This table holds calculated distance to the site's neighbours, maximum gap near the Fermi level and change in volume per atom for 13 point defects in crystals that contain tellurium. The method was r2SCAN, run in VASP 6.6.1.

| crystal | crystal structure | defect | mean distance to neighbours (Å) | max. gap near the Fermi level (eV) | change in volume (%) |
|---|---|---|---|---|---|
| MgZn2Te3 | P3m1 | 16.7% P | 2.5035 | 1.51 | -6.07 |
| Cd3Te2Se | P31m | 8.33% As | 2.5980 | 0.81 | -1.40 |
| CaTe2 | Pa-3 | As-doped, cell of 24 atoms | 2.5555 | 1.40 | -1.08 |
| Zn4Cd2Te3Se3 | P3m1 | 25% Al | 2.5136 | 0.28 | -0.95 |
| LaTeCl | Pnma | 12.5% Br | 3.5895 | 1.32 | -0.84 |
| Pb6Te5Se | P-3m1 | Bi-doped, cell of 36 atoms | 3.1051 | 0.83 | -0.07 |
| Zn5CdTe6 | Cm | 20% Li | 2.6995 | 1.63 | 0.05 |
| GeSn2Te2Se | P3m1 | Tl-doped, cell of 24 atoms | 3.0907 | 0.40 | 0.27 |
| Zn6WTeN8 | Pm | 6.25% C | 2.0429 | 0.89 | 0.58 |
| Zn4TeSe3 | P3m1 | 8.33% Cl | 2.6245 | 0.89 | 1.37 |
| Li2ZrTeO6 | R3 | Zn-doped, cell of 40 atoms | 1.9882 | 3.26 | 1.79 |
| ZnCdTe2 | R3m | 6.25% I | 3.0070 | 1.14 | 2.26 |
| Cd2TeSe | Pmn2_1 | 25% I | 3.0851 | 0.93 | 3.48 |

There is no clear link between maximum gap near the Fermi level and distance to the site's neighbours in this table. The distance to the site's neighbours ranges from 1.9882 Å for Zn-doped Li2ZrTeO6 to 3.5895 Å for LaTeCl with 12.5% Br.